# Crystals of space group I-42m: formation energy and birefringence

Calculated with PBEsol in VASP, the formation energy and birefringence of 12 crystals of space group I-42m are summarized in the following table.

| crystal | formation energy (eV/atom) | birefringence, extraordinary less ordinary index |
|---|---|---|
| BaNa2SiSe4 | -1.16 | 0.064 |
| Be2InCuS4 | -0.76 | 0.052 |
| BaSrZr2O6 | -3.39 | 0.027 |
| Be2GaCuS4 | -0.83 | 0.023 |
| K6ZnCdH10 | -0.22 | 0.022 |
| SrCaTi2O6 | -3.27 | 0.012 |
| KNa2AsO4 | -1.77 | 0.009 |
| Li3PO4 | -2.47 | 0.006 |
| Na3VO4 | -2.18 | -0.003 |
| BeCd3S4 | -0.71 | -0.024 |
| ZrHf2GeO8 | -3.18 | -0.075 |
| HfTi3O8 | -3.21 | -0.340 |

At -0.22 eV/atom, the formation energy of K6ZnCdH10 is the highest in the table. That of BaSrZr2O6, -3.39 eV/atom, is the lowest. The formation energy and the birefringence do not appear to be related in any systematic way here.